The volume per atom, elastic constant C13 and heat capacity at 300 K given below for 13 crystals that contain boron come from calculations with PBEsol in VASP. The mean atomic mass is not a result of the calculations but follows directly from the formula.

| crystal | volume per atom (Å³) | mean atomic mass (u) | C13 (GPa) | isobaric heat capacity at 300 K (J/(K·mol of atoms)) |
|---|---|---|---|---|
| B2PN (P-4m2) | 8.61 | 16.7 | 118.71 | 13.04 |
| ScB2C2 (P4/mbm) | 8.89 | 18.1 | 13.59 | 14.29 |
| MgTi3B8 (P6/mmm) | 8.59 | 21.2 | 80.31 | 14.89 |
| MgSnB2O6 (R-3) | 9.62 | 26.1 | 79.88 | 15.66 |
| MgSc3B8 (P6/mmm) | 9.76 | 20.5 | 62.25 | 16.31 |
| AlBAsN (R3m) | 12.38 | 31.7 | 51.36 | 16.86 |
| BAs (wurtzite) | 13.61 | 42.9 | 28.33 | 17.20 |
| B3SbAs2 (I-4m2) | 15.01 | 50.7 | 69.41 | 17.84 |
| AlB2SbP2 (P3m1) | 16.64 | 38.7 | 48.36 | 18.76 |
| AlBSb2 (R3m) | 23.45 | 70.3 | 38.39 | 21.54 |
| InBAs2 (P-4m2) | 20.08 | 68.9 | 58.88 | 21.90 |
| Al2BSb3 (P3m1) | 25.49 | 71.7 | 34.96 | 22.10 |
| Ga2BSbAs2 (I-4m2) | 21.13 | 70.3 | 52.41 | 22.47 |

The highest heat capacity at 300 K in the table belongs to Ga2BSbAs2, at 22.47 J/(K·mol of atoms), while B2PN has the lowest, at 13.04 J/(K·mol of atoms). As a rule, though not in every case, the crystals with a larger volume per atom are also those with a higher heat capacity at 300 K. B2PN and MgTi3B8 go against this tendency: with a volume per atom of 8.61 Å³, B2PN exceeds MgTi3B8 (8.59 Å³) in this respect, yet its heat capacity at 300 K, 13.04 J/(K·mol of atoms), is lower than that of MgTi3B8, 14.89 J/(K·mol of atoms).